Table of energy above the bulk and effective electron mass for sheets that contain zirconium

All 9 sheets that contain zirconium in the table were calculated in VASP with r2SCAN+D3(BJ), and the energy above the bulk and effective electron mass given are the resulting values.

| crystal | form | energy above the bulk (J/m²) | electron mass (mₑ) |
|---|---|---|---|
| ZrBrN | single layer | 0.24 | 0.34 |
| ZrIN | 2 layers | 0.25 | 0.30 |
| ZrHf2TiBr4N4 | 2 layers | 0.26 | 0.37 |
| ZrNCl | 2 layers | 0.28 | 0.54 |
| Zr2HfSnS8 | single layer | 0.32 | 0.39 |
| Zr2PtSnS8 | single layer | 0.33 | 0.41 |
| ZrSeS | 3 layers | 0.36 | 0.49 |
| ZrHfTiS6 | 2 layers | 0.37 | 0.59 |
| ZrHf2TiS8 | 3 layers | 0.37 | 0.60 |

ZrHf2TiS8 has the largest effective electron mass in the table, at 0.60 mₑ, while ZrIN has the smallest effective electron mass, at 0.30 mₑ. On the whole, crystals with a higher energy above the bulk also have a larger effective electron mass, though the trend is not strict. Comparing Zr2PtSnS8 and ZrNCl shows an exception. The energy above the bulk is higher for Zr2PtSnS8 (0.33 J/m²) than for ZrNCl (0.28 J/m²). The effective electron mass, however, is smaller for Zr2PtSnS8 (0.41 mₑ) than for ZrNCl (0.54 mₑ).